Below: band gap and density for 11 crystals of space group I4/mmm that contain oxygen, as calculated with PBEsol in the unnamed code.

| crystal | band gap (eV) | density (g/cm³) |
|---|---|---|
| CaO2 | 3.0 | 3.4 |
| Zr2N2O | 1.5 | 4.3 |
| Sc2SeO2 | 1.1 | 4.6 |
| Ca2In2O5 | 0.0 | 4.9 |
| Sr2CrO4 | 0.0 | 5.5 |
| Zn2Sn3O5 | 0.0 | 6.1 |
| NbSb5O6 | 0.0 | 6.8 |
| Y2BiO2 | 0.0 | 7.1 |
| Gd2BiO2 | 0.0 | 9.1 |
| Ta2FeRuPb4O12 | 0.0 | 10.0 |
| Ta2AlRuPb4O12 | 0.0 | 10.1 |

Of the crystals in the table, Ta2AlRuPb4O12 had the highest density (10.1 g/cm³) and CaO2 the lowest density (3.4 g/cm³). Crystals with a larger band gap mostly had a lower density.